# Minimum optical phonon frequency and formation energy of crystals of space group I4/mcm

The table below lists the minimum optical phonon frequency and formation energy of 10 crystals of space group I4/mcm, calculated with PBE in GPAW.

```
crystal,min. optical phonon at Γ (cm⁻¹),formation energy (eV/atom)
YAlO3,-180.74,-3.24
Ga2Pd,62.42,-0.44
NaInTe2,33.23,-0.58
InSe,-33.44,-0.45
SrTiO3,-122.19,-3.12
RbInTe2,44.02,-0.71
InTe,-54.87,-0.29
LiInTe2,-130.72,-0.49
KInTe2,47.73,-0.71
CdPbTe2,-39.07,-0.29
```

The formation energy does not follow the minimum optical phonon frequency in any clear way here. For LiInTe2 -130.72 cm⁻¹, NaInTe2 33.23 cm⁻¹, KInTe2 47.73 cm⁻¹, RbInTe2 44.02 cm⁻¹, where a single element moves down its group, the minimum optical phonon frequency goes up at some steps and down at others.

In the table of phonon frequencies, a negative value stands for an imaginary frequency. It indicates that the structure is not stable in this form.